### Electron affinity, band gap and ionisation energy of selected films that contain phosphorus

The following table summarizes calculated electron affinity, band gap and ionisation energy for 10 films that contain phosphorus. The calculations employed PBEsol as implemented in Quantum ESPRESSO.

```json
[
  {"crystal": "Al2GaAs2P(11-20)", "crystal structure": "P3m1", "film": "4.0 Å", "electron affinity (eV)": 3.800, "band gap (eV)": 1.8, "ionisation energy (eV)": 5.62},
  {"crystal": "GaAlP2(11-20)", "crystal structure": "–", "film": "8 Å, P at the surface", "electron affinity (eV)": 4.376, "band gap (eV)": 1.2, "ionisation energy (eV)": 5.58},
  {"crystal": "Al3As2P(11-20)", "crystal structure": "P3m1", "film": "7.9 Å", "electron affinity (eV)": 4.391, "band gap (eV)": 1.1, "ionisation energy (eV)": 5.50},
  {"crystal": "Ga2InAs2P(100)", "crystal structure": "Imm2", "film": "4.1 Å", "electron affinity (eV)": 3.682, "band gap (eV)": 1.6, "ionisation energy (eV)": 5.30},
  {"crystal": "AlBPN(11-20)", "crystal structure": "P3m1", "film": "7.9 Å", "electron affinity (eV)": 3.526, "band gap (eV)": 1.7, "ionisation energy (eV)": 5.23},
  {"crystal": "Al3Sb2P(110)", "crystal structure": "Cmc2_1", "film": "12.5 Å", "electron affinity (eV)": 3.970, "band gap (eV)": 1.2, "ionisation energy (eV)": 5.17},
  {"crystal": "GaIn4As2P3(11-20)", "crystal structure": "R3m", "film": "6.2 Å", "electron affinity (eV)": 4.673, "band gap (eV)": 0.5, "ionisation energy (eV)": 5.14},
  {"crystal": "BP(10-10)", "crystal structure": "–", "film": "8 Å, B at the surface", "electron affinity (eV)": 4.513, "band gap (eV)": 0.6, "ionisation energy (eV)": 5.13},
  {"crystal": "In3As2P(110)", "crystal structure": "C222_1", "film": "17.1 Å", "electron affinity (eV)": 4.062, "band gap (eV)": 0.8, "ionisation energy (eV)": 4.87},
  {"crystal": "BaP2C(10-10)", "crystal structure": "R-3m", "film": "9.0 Å", "electron affinity (eV)": 3.626, "band gap (eV)": 0.9, "ionisation energy (eV)": 4.50}
]
```

The largest band gap in the table, 1.8 eV, belongs to Al2GaAs2P(11-20), and the smallest, 0.5 eV, to GaIn4As2P3(11-20). A higher ionisation energy is, for the most part, accompanied by a larger band gap. A counterexample is given by GaIn4As2P3(11-20) and BaP2C(10-10). With an ionisation energy of 5.14 eV, GaIn4As2P3(11-20) exceeds BaP2C(10-10) (4.50 eV) in this respect, but its band gap, 0.5 eV, is smaller than the 0.9 eV found for BaP2C(10-10).